## Crystals that contain selenium and their calculated band gap, density and effective hole mass

The table below gives band gap, density and effective hole mass for 12 crystals that contain selenium. All values were obtained from r2SCAN calculations carried out in VASP 6.6.1.

```
crystal      structure  band gap (eV)  density (g/cm³)  hole mass (mₑ)
Na2BeSnSe4       I-42m           0.82            3.856            1.02
CdHgPbTe2Se         Cm           0.89            6.996            0.61
Ag2HgSiSe3O         Cm           0.41            6.165            0.58
Al2GeSe          I-42d           1.54            3.609            0.53
LaSc3Se6          Imm2           1.00            4.805            0.52
NaLiY2Se4           Cm           1.79            4.482            0.47
Zn3CdSeS3         P3m1           1.98            4.616            0.42
Cd3Se2S             Cm           1.16            5.262            0.33
Cd5Hg3SeS7        P3m1           0.45            5.825            0.24
Ge2Sn2TeSe3         Cm           0.46            5.733            0.24
ZnCd2HgSe4          Pm           0.64            6.101            0.20
MgSnPbSe3         P3m1           0.38            6.288            0.18
```

Of all entries, CdHgPbTe2Se shows the highest density and Al2GeSe the lowest, at 6.996 g/cm³ and 3.609 g/cm³ respectively. Crystals with a higher density tend to have a smaller band gap, although the trend is not strict. CdHgPbTe2Se runs against this trend. Its density is higher than that of Cd5Hg3SeS7 (6.996 g/cm³ against 5.825 g/cm³), yet its band gap is larger (0.89 eV against 0.45 eV). One more departure from the trend concerns Cd3Se2S and Na2BeSnSe4, where the crystal with the higher density, Cd3Se2S at 5.262 g/cm³ against 3.856 g/cm³, does not have the expected band gap: its value of 1.16 eV is larger than the 0.82 eV found for Na2BeSnSe4. Averaged over the 4 crystals that contain mercury, the density is 6.272 g/cm³. For the remaining crystals, the average is 4.831 g/cm³.